For 8 crystals that contain aluminium, the table gives the band gaps as calculated in Quantum ESPRESSO 7.5 at the PBE+U level. Structure relaxation was done separately, with PBE, before these runs. The mean atomic mass was obtained from the formula and is not an output of the runs.

```
crystal,structure,band gap (eV),mean atomic mass (u)
AlGaCu2Se4,P-3m1,0.562,67
AlGa2In3Cu6O12,P-31m,0.843,45
Al2GaIn3Cu6O12,P-31m,0.960,43
AlInCu2O4,P-3m1,1.050,42
AlInCu2O4,C2/m,1.174,42
AlGaCu2O4,P-3m1,1.663,36
ScAlCu2O4,C2/m,2.347,33
MgZnAl4O8,F-43m,4.461,23
```

Of all entries, MgZnAl4O8 has the largest band gap (4.461 eV) and AlGaCu2Se4 the smallest band gap (0.562 eV). There is a tendency for the band gap to be smaller when the mean atomic mass is higher. The mean band gap is 1.007 eV among the 4 crystals that contain indium and 2.258 eV among the rest.